The table lists the shear modulus, maximum zone-centre phonon frequency without LO shift, bulk modulus and mean nearest-neighbour distance of 12 crystals of space group P2_1/m. All values were calculated with SevenNet-0 in SevenNet.

```json
[
  {"crystal": "WMoO6", "shear modulus (GPa)": 79.5, "max. phonon at Γ, no LO shift (cm⁻¹)": 969, "bulk modulus (GPa)": 155.7, "mean nearest-neighbour distance (Å)": 1.85},
  {"crystal": "Zr2TiN3", "shear modulus (GPa)": 109.2, "max. phonon at Γ, no LO shift (cm⁻¹)": 517, "bulk modulus (GPa)": 269.4, "mean nearest-neighbour distance (Å)": 2.21},
  {"crystal": "Ni4Si3Ge", "shear modulus (GPa)": 35.8, "max. phonon at Γ, no LO shift (cm⁻¹)": 354, "bulk modulus (GPa)": 155.6, "mean nearest-neighbour distance (Å)": 2.31},
  {"crystal": "CoNi2PtSi4", "shear modulus (GPa)": 46.5, "max. phonon at Γ, no LO shift (cm⁻¹)": 392, "bulk modulus (GPa)": 170.7, "mean nearest-neighbour distance (Å)": 2.33},
  {"crystal": "NiRuSiGe", "shear modulus (GPa)": 46.1, "max. phonon at Γ, no LO shift (cm⁻¹)": 373, "bulk modulus (GPa)": 166.5, "mean nearest-neighbour distance (Å)": 2.38},
  {"crystal": "NiPdSiGe", "shear modulus (GPa)": 25.9, "max. phonon at Γ, no LO shift (cm⁻¹)": 321, "bulk modulus (GPa)": 138.4, "mean nearest-neighbour distance (Å)": 2.39},
  {"crystal": "Pt2SiGe", "shear modulus (GPa)": 12.4, "max. phonon at Γ, no LO shift (cm⁻¹)": 343, "bulk modulus (GPa)": 119.3, "mean nearest-neighbour distance (Å)": 2.45},
  {"crystal": "Al2NiPd", "shear modulus (GPa)": 40.0, "max. phonon at Γ, no LO shift (cm⁻¹)": 320, "bulk modulus (GPa)": 152.3, "mean nearest-neighbour distance (Å)": 2.47},
  {"crystal": "Mn2Cu2SbAs", "shear modulus (GPa)": 15.5, "max. phonon at Γ, no LO shift (cm⁻¹)": 220, "bulk modulus (GPa)": 54.2, "mean nearest-neighbour distance (Å)": 2.52},
  {"crystal": "EuZnAlP2", "shear modulus (GPa)": 26.1, "max. phonon at Γ, no LO shift (cm⁻¹)": 318, "bulk modulus (GPa)": 68.5, "mean nearest-neighbour distance (Å)": 2.55},
  {"crystal": "NiCu2Sn", "shear modulus (GPa)": 20.3, "max. phonon at Γ, no LO shift (cm⁻¹)": 217, "bulk modulus (GPa)": 127.6, "mean nearest-neighbour distance (Å)": 2.60},
  {"crystal": "CuAg2Sn", "shear modulus (GPa)": 10.8, "max. phonon at Γ, no LO shift (cm⁻¹)": 165, "bulk modulus (GPa)": 79.6, "mean nearest-neighbour distance (Å)": 2.78}
]
```

A larger mean nearest-neighbour distance usually goes with a lower maximum zone-centre phonon frequency without LO shift here. This is a tendency, not a strict rule. CoNi2PtSi4 and Ni4Si3Ge do not fit the tendency. The mean nearest-neighbour distance is 2.33 Å for CoNi2PtSi4 and 2.31 Å for Ni4Si3Ge. The maximum zone-centre phonon frequency without LO shift is 392 cm⁻¹ for CoNi2PtSi4 and 354 cm⁻¹ for Ni4Si3Ge, so the maximum zone-centre phonon frequency without LO shift of CoNi2PtSi4 is higher. The mean nearest-neighbour distance ranges from 1.85 Å for WMoO6 to 2.78 Å for CuAg2Sn.